**Comparison of surface energy and density of states near the Fermi level across films that contain iridium**

The following values of surface energy and density of states near the Fermi level were computed for 18 films that contain iridium. All calculations were performed with PBEsol in GPAW 26.7.0.

```
crystal	crystal structure	film	surface energy (J/m²)	DOS within 0.2 eV of the Fermi level (states/eV per atom)
Ir3Mo(111)	Cu3Au type	11.1 Å	2.66	0.69
RhIrO4(010)	Cmmm	9.5 Å	1.33	0.69
Pd2Ir(010)	Cmmm	5.8 Å	2.74	1.73
Al2CoIr(110)	Heusler	16.5 Å	2.16	0.37
IrWO5(010)	Amm2	7.8 Å	0.78	0.35
TiIrSi2(110)	Pmc2_1	8.9 Å	1.10	0.46
IrO2(001)	I4_1/amd	12.1 Å	1.48	0.74
AlCo2Ir(010)	Immm	6.1 Å	2.20	1.04
Ir3RuO8(100)	Cmmm	9.5 Å	1.67	0.61
CuIr2(101)	I4/mcm	5.3 Å	1.86	1.22
AlIr2Si2(10-10)	P-3m1	3.6 Å	2.21	0.74
ScIrSi3(100)	I4mm	4.1 Å	1.42	0.60
TiIrSi(010)	Pnma	3.8 Å	2.54	0.91
LiIr3(100)	Imm2	6.7 Å	2.90	0.88
CeIr2P2(100)	P4/nmm	6.2 Å	1.61	1.51
PtIrSiGe(100)	Pmn2_1	3.6 Å	1.40	0.45
IrSn2(111)	fluorite	3.7 Å	0.90	0.40
CuIr(11-20)	WC type	6.6 Å	2.54	1.24
```

Of the crystals listed, Pd2Ir(010) has the highest density of states near the Fermi level (1.73 states/eV per atom), while IrWO5(010) has the lowest density of states near the Fermi level (0.35 states/eV per atom). As a rule, though not without exceptions, the density of states near the Fermi level is higher for those crystals whose surface energy is higher. If Ir3Mo(111) is compared with CeIr2P2(100), the tendency is seen to be reversed. The surface energy of Ir3Mo(111) (2.66 J/m²) is higher than that of CeIr2P2(100) (1.61 J/m²), whereas its density of states near the Fermi level (0.69 states/eV per atom) is lower than that of CeIr2P2(100) (1.51 states/eV per atom).